Density and volume per atom of crystals that contain hafnium

We calculate the density and volume per atom of 15 crystals that contain hafnium. We use PBE and run the calculations in SIESTA. The table below shows the results. We list the mean atomic mass for comparison. It comes from the formula, not from the calculations.

| crystal | density (g/cm³) | mean atomic mass (u) | volume per atom (Å³) |
|---|---|---|---|
| Hf2MnNi (P4/mmm) | 12.27 | 117.7 | 15.920 |
| Hf2NbMoN4 (P-6m2) | 11.22 | 75.2 | 11.137 |
| ZrHfN2 (Pmmn) | 10.29 | 74.4 | 12.014 |
| ZrHfNi6 (P-6m2) | 9.96 | 77.7 | 12.956 |
| Sc2Hf4FeSb2 (Amm2) | 9.66 | 122.6 | 21.079 |
| Zr2HfTiN4 (I-4m2) | 8.35 | 58.1 | 11.552 |
| Zr7HfC6N2 (C2/m) | 7.43 | 57.3 | 12.819 |
| Sr2HfPbO6 (P4/mmm) | 7.24 | 65.7 | 15.068 |
| ZrHfNi2Si4 (Pm) | 7.18 | 62.4 | 14.435 |
| HfVO4 (Cmmm) | 7.10 | 48.9 | 11.445 |
| HfTiO4 (Pnc2) | 6.95 | 48.4 | 11.554 |
| HfTa2PbSe8 (Cm) | 6.43 | 114.9 | 29.691 |
| RbHfCuN2 (P-4m2) | 6.28 | 71.1 | 18.813 |
| ZrHfSe4 (I-4m2) | 6.05 | 97.6 | 26.780 |
| Mg2HfGeO6 (Cm) | 5.70 | 39.6 | 11.521 |

HfTa2PbSe8 has the largest volume per atom in the table, at 29.691 Å³. Hf2NbMoN4 has the smallest, at 11.137 Å³. As a rule, a higher mean atomic mass comes with a larger volume per atom. The rule is a tendency, not a law. An exception is Hf2NbMoN4 against Zr7HfC6N2: Hf2NbMoN4 has the higher mean atomic mass of the two (75.2 u against 57.3 u), yet its volume per atom of 11.137 Å³ is smaller than that of Zr7HfC6N2 (12.819 Å³).